Below are 12 crystals of two elements. The columns give their elastic constant C12, Poisson's ratio and elastic constant C33. These values come from PET-MAD-S 1.6 calculations in UPET.

<table>
<tr><th>crystal</th><th>structure</th><th>C12 (GPa)</th><th>Poisson's ratio</th><th>C33 (GPa)</th></tr>
<tr><td>BaBi2</td><td>P6/mmm</td><td>44.2</td><td>0.35</td><td>34</td></tr>
<tr><td>HgSe</td><td>wurtzite</td><td>40.9</td><td>0.37</td><td>77</td></tr>
<tr><td>MgAl</td><td>P4/mmm</td><td>26.7</td><td>0.23</td><td>105</td></tr>
<tr><td>Mg3P2</td><td>P-3m1</td><td>51.4</td><td>0.28</td><td>110</td></tr>
<tr><td>Ag3Au</td><td>P4/mmm</td><td>61.3</td><td>0.36</td><td>115</td></tr>
<tr><td>TaNb7</td><td>I4/mmm</td><td>106.5</td><td>0.44</td><td>139</td></tr>
<tr><td>Ge4C</td><td>I-4m2</td><td>41.1</td><td>0.25</td><td>160</td></tr>
<tr><td>NbP</td><td>I4_1md</td><td>124.1</td><td>0.26</td><td>241</td></tr>
<tr><td>Nb2Ru</td><td>I4/mmm</td><td>149.0</td><td>0.32</td><td>255</td></tr>
<tr><td>NbMo5</td><td>P4/mmm</td><td>100.7</td><td>0.27</td><td>306</td></tr>
<tr><td>WP</td><td>wurtzite</td><td>75.8</td><td>0.44</td><td>385</td></tr>
<tr><td>V4N5</td><td>I4/m</td><td>141.6</td><td>0.25</td><td>644</td></tr>
</table>

The Poisson's ratio and the elastic constant C33 seem unrelated in this set.